## Overview of ionisation energy, electron affinity and minimum direct gap for films that contain tellurium

Here we collect 11 films that contain tellurium and their ionisation energy, electron affinity and minimum direct gap. Every value was calculated with PBEsol, using GPAW with local orbitals. We relaxed the structures with r2SCAN first and then ran the calculations on them.

```
crystal            crystal structure    film  ionisation energy (eV)  electron affinity (eV)  minimum direct gap (eV)
RbInTe2(101)                  I4/mcm   8.5 Å                   4.577                   3.156                      1.5
HgCdTe2(11-20)                  P3m1   4.6 Å                   5.326                   3.248                      2.1
YTeCl(11-20)                  P6_3mc   6.4 Å                   4.880                   3.407                      1.5
SnPbTe2(110)                  P4/mmm  12.7 Å                   4.282                   3.530                      0.8
ZnCd2Te2Se(010)                 Imm2   4.4 Å                   5.237                   3.589                      1.6
Zn5Te4Se(010)                     Cm   6.4 Å                   5.330                   3.618                      1.9
GeSn2Te2Se(11-20)               P3m1   4.3 Å                   4.647                   3.713                      1.2
ZnHgTeSe(11-20)                 P3m1   6.5 Å                   5.526                   4.140                      1.4
PbTe(010)                  NiAs type  15.5 Å                   4.588                   4.191                      0.4
Sc2GeTe4(100)                  I-4m2   5.8 Å                   5.047                   4.213                      1.2
Ge2BiSbTe5(010)                   Cm   9.1 Å                   4.512                   4.353                      0.2
```

There is a rough trend that the minimum direct gap is larger where the ionisation energy is higher. The trend breaks for ZnHgTeSe(11-20) and ZnCd2Te2Se(010). ZnHgTeSe(11-20) has an ionisation energy of 5.526 eV and ZnCd2Te2Se(010) one of 5.237 eV, yet the minimum direct gap is 1.4 eV for ZnHgTeSe(11-20) and 1.6 eV for ZnCd2Te2Se(010), so smaller for ZnHgTeSe(11-20). Sc2GeTe4(100) and RbInTe2(101) are a further case. With an ionisation energy of 5.047 eV against 4.577 eV, Sc2GeTe4(100) has the higher ionisation energy, and still its minimum direct gap is smaller: 1.2 eV for Sc2GeTe4(100), 1.5 eV for RbInTe2(101). The ionisation energy ranges from 4.282 eV for SnPbTe2(110) up to 5.526 eV for ZnHgTeSe(11-20). Averaged over the 3 crystals that contain zinc, the ionisation energy is 5.364 eV. For the rest it is 4.732 eV. The ionisation energy hardly differs between RbInTe2(101) (4.577 eV) and PbTe(010) (4.588 eV). The minimum direct gap does, though: 1.5 eV for RbInTe2(101), 0.4 eV for PbTe(010).